## Minimum direct gap, electron affinity and ionisation energy of films with (110) faces

For 12 films with (110) faces, the minimum direct gap, electron affinity and ionisation energy were calculated at the PBEsol level in GPAW. The results are tabulated below. The structures were not relaxed in these runs. They had been relaxed earlier with r2SCAN.

| crystal | crystal structure | film | minimum direct gap (eV) | electron affinity (eV) | ionisation energy (eV) |
|---|---|---|---|---|---|
| LiSi2N3(110) | Cmc2_1 | 13.8 Å | 3.83 | 1.699 | 5.35 |
| Na2Se(110) | antifluorite | 4.8 Å | 2.22 | 2.231 | 4.39 |
| BiAsSe(110) | Pnma | 8.7 Å | 1.01 | 3.683 | 4.58 |
| BeSiAs2(110) | I-42d | 11.3 Å | 1.09 | 4.632 | 5.12 |
| InSb(110) | zinc blende | 9.4 Å | 0.84 | 3.706 | 4.49 |
| NaI(110) | rock salt | 11.3 Å | 3.09 | 2.530 | 5.62 |
| SnSiO4(110) | C222_1 | 5.1 Å | 2.97 | 5.350 | 8.09 |
| Pb2SeS(110) | P4/mmm | 12.0 Å | 1.18 | 3.268 | 4.45 |
| GaAs(110) | zinc blende | 10.2 Å | 1.10 | 4.111 | 4.90 |
| Li3ICl2(110) | I4/mmm | 5.5 Å | 5.48 | 1.187 | 6.61 |
| ZnTe(110) | zinc blende | 8.7 Å | 1.86 | 3.365 | 5.23 |
| CaC2(110) | I4/mmm | 16.2 Å | 1.53 | 3.630 | 4.98 |

The ionisation energy ranged from 4.39 eV for Na2Se(110) to 8.09 eV for SnSiO4(110). As a rule, where the ionisation energy was higher, the minimum direct gap was larger too. BeSiAs2(110) and Na2Se(110) went against this trend. BeSiAs2(110) had the higher ionisation energy of the two (5.12 eV against 4.39 eV), yet its minimum direct gap was smaller: 1.09 eV against 2.22 eV. The 3 crystals that contain silicon had a mean ionisation energy of 6.19 eV, the others one of 5.03 eV.